### Data set of density and Fermi velocity for crystals of space group R-3m that contain carbon

For 16 crystals of space group R-3m that contain carbon, the table reports the density and Fermi velocity. These are calculated values: VASP 6.6.1 was used with PBE throughout.

```
crystal  density (g/cm³)  mean Fermi velocity (×10⁵ m/s)
La2C                 5.7                             3.8
ZrTaC2              10.2                             7.2
ZrMoC2               7.6                             4.9
HfAlC2               8.4                             4.6
Ti2SiC               4.3                             4.0
ZrAlC2               5.1                             4.4
Hf2BC               11.9                             5.9
Nb2SiC               6.6                             4.7
Ti2C                 4.5                             2.9
HfTaC2              13.5                             7.4
TiAlC2               4.1                             4.6
TiWC2               10.3                             5.8
TiMoC2               6.8                             5.2
TiNb2C               6.7                             3.0
Hf2AsC              11.5                             6.0
TaMoC2              11.5                             5.6
```

HfTaC2 has the highest density in this set, 13.5 g/cm³, while TiAlC2 has the lowest, 4.1 g/cm³. Looking at the Fermi velocity and the density side by side, the two tend to rise together. Compare TiAlC2 with TiNb2C. Although TiAlC2 has the higher Fermi velocity (4.6 ×10⁵ m/s, against 3.0 ×10⁵ m/s for TiNb2C), its density of 4.1 g/cm³ is lower than the 6.7 g/cm³ of TiNb2C. A further exception is ZrTaC2 compared with TaMoC2: ZrTaC2 has the higher Fermi velocity (7.2 ×10⁵ m/s against 5.6 ×10⁵ m/s), yet its density of 10.2 g/cm³ is lower than the 11.5 g/cm³ found for TaMoC2. The 3 crystals that contain tantalum have a mean density of 11.7 g/cm³, and the others one of 7.2 g/cm³.